We consider 10 crystals that contain lutetium. For each of them, elastic constant C13, Poisson's ratio and elastic constant C33 were calculated with PET-OMAD-S, using UPET.

| crystal | C13 (GPa) | Poisson's ratio | C33 (GPa) |
|---|---|---|---|
| LuInN2 (P3m1) | 93.79 | 0.3381 | 155.4 |
| LuAsO4 (I4_1/amd) | 76.49 | 0.2976 | 311.9 |
| Lu2Pt2BiSb (R3m) | 67.20 | 0.2897 | 165.2 |
| LuScBiSb (R3m) | 49.01 | 0.3228 | 77.8 |
| LuZnAlC2 (P-4m2) | 42.89 | 0.2729 | 336.5 |
| LuYMg6 (P4/mmm) | 39.14 | 0.3176 | 41.5 |
| LuTlTe2 (R-3m) | 27.53 | 0.2836 | 55.4 |
| RbLuS2 (R-3m) | 26.72 | 0.2699 | 91.6 |
| LuMgAlC2 (P-4m2) | 25.08 | 0.1991 | 300.7 |
| RbLuTe2 (R-3m) | 20.10 | 0.2743 | 52.2 |

There is a general trend between the Poisson's ratio and the elastic constant C13. It is not strict, but a higher Poisson's ratio mostly means a higher elastic constant C13. An example against the trend is LuScBiSb compared with LuAsO4. With 0.3228 against 0.2976, LuScBiSb has the higher Poisson's ratio. Its elastic constant C13, however, is lower: 49.01 GPa against 76.49 GPa. Look at the column for the Poisson's ratio. Its largest entry, 0.3381, is that of LuInN2. Its smallest entry, 0.1991, is that of LuMgAlC2.